## Computed elastic constant C12 and Debye temperature for crystals of space group Fm-3m

Calculations with PBEsol in GPAW provided the elastic constant C12 and Debye temperature of the 18 crystals of space group Fm-3m listed here.

```
crystal,C12 (GPa),elastic Debye temperature (K)
Cs2TeI6,9,104.2
Cs2WI6,10,105.5
Cs2ZrI6,9,105.8
Cs2CdPbI6,11,117.0
Cs2SnBr6,8,117.9
Cs2SnCl6,8,140.7
Cs2CdPbBr6,13,142.0
Cs2AlInCl6,11,173.8
Cs2NaLaCl6,9,178.6
Rb2NaYCl6,9,212.9
K2PdF6,13,220.0
Cs2CdPbF6,29,225.6
HfTiCl6,9,306.0
Sr2CaMoO6,58,376.0
Sr2ZnTeO6,100,492.2
SrTi2PbO6,116,576.4
K2TaSbO6,72,627.8
Sr2NbAlO6,111,656.9
```

The Debye temperature and the elastic constant C12 tend to rise together: a higher Debye temperature usually comes with a higher elastic constant C12. The tendency fails for HfTiCl6 and Cs2CdPbBr6. Although HfTiCl6 has the higher Debye temperature, 306.0 K against 142.0 K, its elastic constant C12 of 9 GPa is lower than the 13 GPa of Cs2CdPbBr6. The comparison of Cs2NaLaCl6 with Cs2CdPbI6 likewise departs from the trend: with a higher Debye temperature of 178.6 K against 117.0 K, Cs2NaLaCl6 still has a lower elastic constant C12, 9 GPa compared with 11 GPa. Averaged over the 4 crystals that contain strontium, the elastic constant C12 is 96 GPa, compared with 16 GPa for the rest.